Here are the lattice parameter a, basal-plane lattice thermal conductivity at 300 K and minimum optical phonon frequency I calculated for 20 crystals of space group P3m1 that contain arsenic, using r2SCAN as implemented in the unnamed code.

```
crystal       a (Å)  basal-plane lattice thermal conductivity at 300 K (W/(m K))  min. optical phonon at Γ (cm⁻¹)
Al3Ga2InAs6    4.05                                                           31                               37
AlIn3As4       4.23                                                           21                               38
Ga4In2Sb3As3   4.28                                                           17                               29
Ga2BSbAs2      3.90                                                           45                               59
Al5InAs6       4.05                                                           42                               38
AlGaSbAs       4.18                                                           25                               42
Ga6SbAs3P2     4.00                                                           28                               38
Ga4Sb3As       4.24                                                           22                               40
Ga2In4Sb3As3   4.38                                                           11                               26
Ga2In4As3P3    4.14                                                           19                               33
In3SbAsP       4.38                                                           13                               36
AlIn5As2P4     4.16                                                           16                               30
Al6SbAs4P      4.04                                                           48                               42
Al2In4As5P     4.18                                                           22                               32
In6SbAs3P2     4.31                                                           15                               27
Al3SbAsP       4.08                                                           41                               60
Al6SbAs3P2     4.01                                                           45                               44
AlIn5Sb3As3    4.43                                                           10                               25
In2SbAs        4.48                                                           12                               36
In6Sb2AsP3     4.35                                                           13                               26
```

The lattice parameter a ranges from 3.90 Å for Ga2BSbAs2 up to 4.48 Å for In2SbAs. The lattice parameter a tends to move opposite to the basal-plane lattice thermal conductivity at 300 K, in the sense that crystals whose basal-plane lattice thermal conductivity at 300 K is higher mostly have a smaller lattice parameter a. Not every pair fits, though. Ga4Sb3As has a basal-plane lattice thermal conductivity at 300 K of 22 W/(m K) and AlIn5As2P4 one of 16 W/(m K), so Ga4Sb3As is the one with the higher basal-plane lattice thermal conductivity at 300 K, and still its lattice parameter a of 4.24 Å is larger than the 4.16 Å of AlIn5As2P4. The 13 crystals that contain indium have a mean lattice parameter a of 4.26 Å, while the others average 4.06 Å. Take Al6SbAs3P2 4.01 Å, Ga6SbAs3P2 4.00 Å, In6SbAs3P2 4.31 Å, where one element moves down its group and the rest stay the same. The lattice parameter a changes direction along the way.